This table gives calculated values of mean nearest-neighbour distance and density for 15 crystals that contain zirconium. The calculations were done with PET-OMAD-S+D3(BJ) in UPET. Only the mean atomic mass column was not calculated in this way: it is taken from the formula.

```
crystal	mean nearest-neighbour distance (Å)	mean atomic mass (u)	density (g/cm³)
ZrSiO4 (I4_1/a)	1.734	30.55	5.27
Zr3Si3N8 (C2)	1.796	33.57	4.84
ZrSiO4 (Cmmm)	1.842	30.55	5.00
ZrTi3O8 (Cm)	1.922	30.23	4.24
ZrTiO4 (I4_1md)	1.955	33.85	4.96
ZrTiO4 (Cmmm)	1.974	33.85	4.96
Zr2HfGeO8 (P-4m2)	1.998	46.80	7.33
ZrTiPb2O6 (Amm2)	2.009	64.95	8.16
Zr3N2O3 (Cmc2_1)	2.059	43.71	5.21
ZrPbN2 (P3m1)	2.112	81.61	7.29
PbZrO3 (P4mm)	2.125	69.28	8.17
ZrSnPb2O6 (Amm2)	2.127	72.03	8.70
Ba2ZrO4 (I4/mmm)	2.226	61.41	6.26
BaZrO3 (cubic perovskite)	2.251	55.31	6.39
ZrS2 (P4_2/nmc)	2.518	51.78	4.43
```

The mean nearest-neighbour distance ranges from 1.734 Å for ZrSiO4 (I4_1/a) up to 2.518 Å for ZrS2. The mean nearest-neighbour distance and the mean atomic mass tend to rise together in this table, although not without exception.

Compared with ZrPbN2, ZrS2 has the larger mean nearest-neighbour distance (2.518 Å against 2.112 Å), yet its mean atomic mass of 51.78 u is lower than the 81.61 u of ZrPbN2. Comparing BaZrO3 with PbZrO3 gives another counter-example. Of the two, BaZrO3 has the larger mean nearest-neighbour distance, 2.251 Å rather than 2.125 Å, and yet the mean atomic mass of BaZrO3, 55.31 u, is lower than the 69.28 u found for PbZrO3. A calculation like this says nothing about whether all of these crystals can be made. Some exist only on paper.